Crystals that contain manganese compared by volume per atom, formation energy and net spin moment per atom outside the frozen 4f shells

The table below lists the volume per atom, formation energy and net spin moment per atom outside the frozen 4f shells of 7 crystals that contain manganese, all calculated with PBE+U in VASP 6.6.1.

\begin{tabular}{lrrrr}
\hline
crystal & structure & volume per atom (Å³) & formation energy (eV/atom) & net moment per atom, without frozen 4f (μB) \\
\hline
HoMnO3 & P6\_3cm & 12.76 & -3.078 & 0.8 \\
Ho2MnO4 & Cmce & 13.68 & -3.232 & 0.0 \\
Sm2MnCoO6 & P2\_1/c & 11.67 & -2.834 & 0.6 \\
NdMnO3 & Pnma & 12.45 & -2.970 & 0.8 \\
BaHoMn2O6 & Cmmm & 11.92 & -2.709 & 0.7 \\
Ca3NdMn4O12 & Pm & 11.18 & -2.643 & 0.7 \\
Er2Mn3Sb3O14 & C2/m & 12.33 & -2.479 & 0.2 \\
\hline
\end{tabular}

Ho2MnO4 tops the list for volume per atom with 13.68 Å³, while Ca3NdMn4O12 comes last with 11.18 Å³. Where the formation energy is higher, the volume per atom is mostly smaller. Not every pair fits. With a formation energy of -2.479 eV/atom, Er2Mn3Sb3O14 is ahead of Sm2MnCoO6 at -2.834 eV/atom, but its volume per atom of 12.33 Å³ is larger than the 11.67 Å³ of Sm2MnCoO6. Split the table in two. The 3 crystals that contain holmium average 12.79 Å³ in volume per atom, the remainder 11.91 Å³.